### A table of transverse speed of sound, minimum optical phonon frequency and elastic constant C11 for crystals that contain aluminium

For 10 crystals that contain aluminium, the transverse speed of sound, minimum optical phonon frequency and elastic constant C11 were calculated with PET-OMAD-S, using UPET. The results are gathered in the table below.

```
crystal,transverse speed of sound (km/s),min. optical phonon at Γ (cm⁻¹),C11 (GPa)
Zr2AlRh4Bi (R-3m),1.8,64.0,237.44
GaAlAs2 (I-42d),2.9,77.3,97.92
Al4TeSeC2 (R3m),3.0,23.6,165.38
Al2RhIr (P4/mmm),3.1,122.8,328.78
Al2CuRu3 (P-3m1),3.1,124.8,364.04
Al2CuRu (P4/mmm),3.5,148.2,240.51
AlGa4InN6 (P3m1),3.9,61.3,296.69
ZrAlC2 (P4/mmm),4.5,161.0,384.83
Y2Sc2AlN5 (R3m),4.9,101.9,355.36
AlMoN2 (R-3m),5.7,255.6,577.99
```

Of all the crystals listed, AlMoN2 has the highest minimum optical phonon frequency, at 255.6 cm⁻¹. The lowest minimum optical phonon frequency belongs to Al4TeSeC2, at 23.6 cm⁻¹. There is a tendency in the table for the minimum optical phonon frequency to be higher where the elastic constant C11 is higher. The tendency is not without exceptions. Compare Y2Sc2AlN5 with Al2CuRu: the elastic constant C11 of Y2Sc2AlN5, 355.36 GPa, is higher than the 240.51 GPa of Al2CuRu, and yet the minimum optical phonon frequency of Y2Sc2AlN5, 101.9 cm⁻¹, is lower than that of Al2CuRu, 148.2 cm⁻¹.